None of the values in this table are measured. The mean nearest-neighbour distance and band gap of these 10 crystals of space group Cm that contain sulfur come from rev-vdW-DF2 calculations carried out in VASP 6.6.1. Do not confuse the mean atomic mass with the calculated values. It is taken from the formula.

| crystal | mean nearest-neighbour distance (Å) | band gap (eV) | mean atomic mass (u) |
|---|---|---|---|
| Bi3SbTe3SeS2 | 2.8984 | 0.16 | 127.46 |
| W3Se2S4 | 2.4436 | 0.95 | 93.08 |
| ZrHfTeSeS2 | 2.6301 | 0.00 | 90.07 |
| Ga3InTe2SeS | 2.5314 | 0.25 | 86.28 |
| ZrSn2Se3S3 | 2.6160 | 0.24 | 73.53 |
| Ge8Se7S | 2.5591 | 0.72 | 72.87 |
| Ga4TeSeS2 | 2.4491 | 0.78 | 68.70 |
| Sc4Te3S3 | 2.6864 | 0.28 | 65.88 |
| TiSnSe2S2 | 2.5137 | 0.00 | 64.77 |
| Al6Se5S | 2.4305 | 1.19 | 49.07 |

Here mean nearest-neighbour distance and band gap tend to go in opposite directions: where the mean nearest-neighbour distance is larger, the band gap is mostly smaller. A counterexample is Sc4Te3S3, which has a larger mean nearest-neighbour distance than TiSnSe2S2 (2.6864 Å against 2.5137 Å) and still a band gap that is larger (0.28 eV against 0.00 eV). Of all the crystals listed, Bi3SbTe3SeS2 has the largest mean nearest-neighbour distance (2.8984 Å) and Al6Se5S the smallest (2.4305 Å).